Computed effective electron mass and band gap of crystals that contain oxygen

We calculated the effective electron mass and band gap of 10 crystals that contain oxygen. The method was optB88-vdW, and the program was CP2K 2026.2. The results fill the table below. The atom positions and cell shapes come from an earlier relaxation with PBEsol. One column needs no calculation. The mean atomic mass comes straight from the formula.

| crystal | structure | electron mass (mₑ) | band gap (eV) | mean atomic mass (u) |
|---|---|---|---|---|
| Si3GeO8 | Immm | 0.4 | 3.8 | 23.7 |
| Ga2O3 | C2/m | 0.2 | 2.2 | 37.5 |
| Ga2O3 | R-3c | 0.2 | 2.7 | 37.5 |
| ZrO2 | P4_2/nmc | 0.8 | 4.1 | 41.1 |
| TaNbO5 | P2_1/m | 0.6 | 2.0 | 50.6 |
| TaNbAg2O6 | R-3 | 0.5 | 1.4 | 58.6 |
| Ta2O5 | Pmm2 | 0.6 | 2.0 | 63.1 |
| LaTa2AgO7 | I-4m2 | 0.5 | 1.3 | 65.5 |
| HfO2 | P4_2/nmc | 0.9 | 4.8 | 70.2 |
| LaLuO3 | P3m1 | 0.9 | 4.1 | 72.4 |

Sort the crystals by mean atomic mass, and the effective electron mass mostly climbs along with it. The tendency does not hold for LaTa2AgO7 and ZrO2. With 65.5 u against 41.1 u, LaTa2AgO7 has the higher mean atomic mass, but with 0.5 mₑ against 0.8 mₑ, its effective electron mass is smaller.